### Computed distance to the site's neighbours, maximum atomic spin moment and maximum gap near the Fermi level for point defects in crystals that contain phosphorus

Below are 10 point defects in crystals that contain phosphorus with their distance to the site's neighbours, maximum atomic spin moment and maximum gap near the Fermi level. All values were calculated with HSE06 using the unnamed plane-wave code.

| crystal | crystal structure | defect | mean distance to neighbours (Å) | max. spin moment of an atom (μB) | max. gap near the Fermi level (eV) |
|---|---|---|---|---|---|
| MgPSe3 | – | 12.5% Si, sheet | 2.2399 | 0.12 | 2.780 |
| ZnSnP2 | I-42d | Mo-doped, cell of 40 atoms | 2.3762 | 1.36 | 1.401 |
| Mg2InPN4 | Pmn2_1 | Ge-doped, cell of 64 atoms | 1.8855 | 0.12 | 2.077 |
| ZnCdSi2P4 | I-4 | Au-doped, cell of 40 atoms | 2.4333 | 0.17 | 1.247 |
| CuPN2 | I-42d | Sn-doped, cell of 40 atoms | 1.9927 | 0.63 | 2.571 |
| Mg2PN3 | Cmc2_1 | Mn-doped, cell of 48 atoms | 2.1294 | 4.22 | 4.356 |
| Na3InP2O8 | C2/m | Si-doped, cell of 56 atoms | 1.6271 | 0.69 | 3.384 |
| CdSiP2 | I-42d | Mn-doped, cell of 40 atoms | 2.4968 | 4.43 | 1.899 |
| InP | wurtzite | Ta-doped, cell of 36 atoms | 2.4652 | 1.02 | 0.697 |
| CdGeP2 | I-42d | V-doped, cell of 32 atoms | 2.3090 | 1.15 | 0.960 |

On the whole, a larger maximum gap near the Fermi level goes along with a smaller distance to the site's neighbours in this table. Mn-doped CdSiP2 doesn't follow this tendency: its maximum gap near the Fermi level is larger than that of V-doped CdGeP2 (1.899 eV against 0.960 eV), yet its distance to the site's neighbours is larger (2.4968 Å against 2.3090 Å). The same happens with MgPSe3 with 12.5% Si and Ge-doped Mg2InPN4: MgPSe3 with 12.5% Si has the larger maximum gap near the Fermi level, 2.780 eV versus 2.077 eV, while its distance to the site's neighbours is larger, 2.2399 Å versus 1.8855 Å. The mean distance to the site's neighbours is 2.4130 Å across the 3 crystals that contain cadmium, compared with 2.1023 Å across the others.